The mean nearest-neighbour distance and surface energy of 9 films with (11-20) faces have been calculated with PET-OMat-S, using UPET 0.3.1. The results are collected in the following table.

| crystal | crystal structure | film | mean nearest-neighbour distance (Å) | surface energy (J/m²) |
|---|---|---|---|---|
| GaBSb2(11-20) | R3m | 4.0 Å | 2.33 | 0.4 |
| AlIn2As3(11-20) | P3m1 | 6.3 Å | 2.56 | 0.5 |
| Bi2TeSe(11-20) | R-3m | 7.0 Å | 3.00 | 0.3 |
| SiC2(11-20) | P-3m1 | 8.7 Å | 1.61 | 1.8 |
| Co2PBr(11-20) | P-6m2 | 6.5 Å | 2.22 | 0.6 |
| MgGeN2(11-20) | P3m1 | 6.5 Å | 1.86 | 1.1 |
| TiN(11-20) | WC type | 8.6 Å | 2.05 | 2.1 |
| K2Ge2CS(11-20) | P3m1 | 3.5 Å | 2.40 | 0.0 |
| Mn3Cd2Te5(11-20) | R3m | 6.8 Å | 2.72 | 0.3 |

Crystals with a larger mean nearest-neighbour distance tend to have a lower surface energy. Against the trend, a larger mean nearest-neighbour distance is found for Bi2TeSe(11-20) than for K2Ge2CS(11-20) (3.00 Å and 2.40 Å), whereas the surface energy of Bi2TeSe(11-20) is higher: 0.3 J/m², compared with 0.0 J/m². For Bi2TeSe(11-20) a mean nearest-neighbour distance of 3.00 Å was obtained, the largest in the set, and for SiC2(11-20) one of 1.61 Å, the smallest.